I ran 10 films with (001) faces through SIESTA at the LDA level. The table gives their net spin moment per atom and work function. The structures were relaxed with PBE before these calculations.

<table>
<tr><th>crystal</th><th>crystal structure</th><th>film</th><th>net moment per atom (μB)</th><th>work function (eV)</th></tr>
<tr><td>Fe(001)</td><td>bcc</td><td>18.4 Å</td><td>2.4</td><td>3.82</td></tr>
<tr><td>Fe2Ni3(001)</td><td>Immm</td><td>12.6 Å</td><td>1.5</td><td>4.49</td></tr>
<tr><td>Fe2Au3(001)</td><td>–</td><td>10 Å, Fe at the surface</td><td>1.3</td><td>3.98</td></tr>
<tr><td>Co3Ir2(001)</td><td>Immm</td><td>19.4 Å</td><td>1.0</td><td>4.90</td></tr>
<tr><td>MnP(001)</td><td>Pnma</td><td>5.8 Å</td><td>1.0</td><td>5.12</td></tr>
<tr><td>FeSiO3(001)</td><td>C2/c</td><td>7.5 Å</td><td>0.8</td><td>5.30</td></tr>
<tr><td>MnB(001)</td><td>Pnma</td><td>8.2 Å</td><td>0.7</td><td>4.90</td></tr>
<tr><td>Ni(001)</td><td>fcc</td><td>21.1 Å</td><td>0.6</td><td>4.97</td></tr>
<tr><td>Ni3Pt(001)</td><td>C2/m</td><td>8.5 Å</td><td>0.6</td><td>5.37</td></tr>
<tr><td>CoAs(001)</td><td>Pnma</td><td>5.9 Å</td><td>0.0</td><td>4.99</td></tr>
</table>

The largest work function in the table belongs to Ni3Pt(001) (5.37 eV). The smallest belongs to Fe(001) (3.82 eV). There is a rough inverse trend. A larger net spin moment per atom mostly comes with a smaller work function. MnB(001) and MnP(001) are a counterexample. With 1.0 μB against 0.7 μB, MnP(001) has the larger net spin moment per atom. But its work function is larger: 5.12 eV, against 4.90 eV for MnB(001). Another case is FeSiO3(001) against Ni(001). With 0.8 μB against 0.6 μB, FeSiO3(001) has the larger net spin moment per atom. Even so, its work function is larger: 5.30 eV for FeSiO3(001) and 4.97 eV for Ni(001). The mean work function is 4.40 eV for the 4 crystals that contain iron. For all others it is 5.04 eV.